For this exercise we took 16 crystals that contain rubidium and calculated their density, band gap and formation energy with RPBE, using SIESTA. The results are in the table.

| crystal | structure | density (g/cm³) | band gap (eV) | formation energy (eV/atom) |
|---|---|---|---|---|
| Rb5Au3 | P3m1 | 3.83 | 0.0 | -0.10 |
| Rb4CuBiBr3 | P-6m2 | 3.06 | 0.0 | -1.14 |
| Rb2CdHgF6 | Fm-3m | 5.09 | 2.1 | -2.47 |
| RbPb2PBr2 | P-6m2 | 5.38 | 0.4 | -0.88 |
| RbLaZr2O6 | P4/mmm | 5.64 | 2.9 | -3.20 |
| Rb5Ag3 | P3m1 | 2.73 | 0.0 | 0.08 |
| RbNiF3 | cubic perovskite | 4.54 | 1.5 | -2.34 |
| RbBa3 | P6_3/mmc | 3.26 | 0.0 | 0.24 |
| Rb4CuSbBr3 | P-6m2 | 2.82 | 0.0 | -1.20 |
| RbC8 | Fddd | 2.38 | 0.0 | -0.13 |
| RbLaHf2O6 | P4/mmm | 7.73 | 3.3 | -3.25 |
| RbLaSn2O6 | P4/mmm | 6.33 | 0.5 | -2.00 |
| RbLaTi2O6 | P4/mmm | 5.43 | 1.7 | -3.02 |
| RbKBa6 | P-6m2 | 3.17 | 0.0 | 0.22 |
| CsRbPtCl6 | F-43m | 3.60 | 1.9 | -1.48 |
| Rb2PtCl6 | Fm-3m | 3.47 | 1.9 | -1.46 |

Looking down the formation energy column, we found the largest value for RbBa3 (0.24 eV/atom) and the smallest for RbLaHf2O6 (-3.25 eV/atom). When we sorted the crystals by band gap, the formation energy mostly went the other way: where the band gap was larger, the formation energy was usually lower. The trend did not hold for every pair. Rb2PtCl6 had the larger band gap (1.9 eV against 1.5 eV), yet its formation energy (-1.46 eV/atom) was higher than that of RbNiF3 (-2.34 eV/atom). The tendency did not hold for RbPb2PBr2 and Rb4CuSbBr3 either. Although RbPb2PBr2 had a larger band gap (0.4 eV, compared with 0.0 eV for Rb4CuSbBr3), its formation energy (-0.88 eV/atom) was higher than that of Rb4CuSbBr3 (-1.20 eV/atom). The mean formation energy was -2.87 eV/atom for the 4 crystals that contain lanthanum and -0.89 eV/atom for all the others.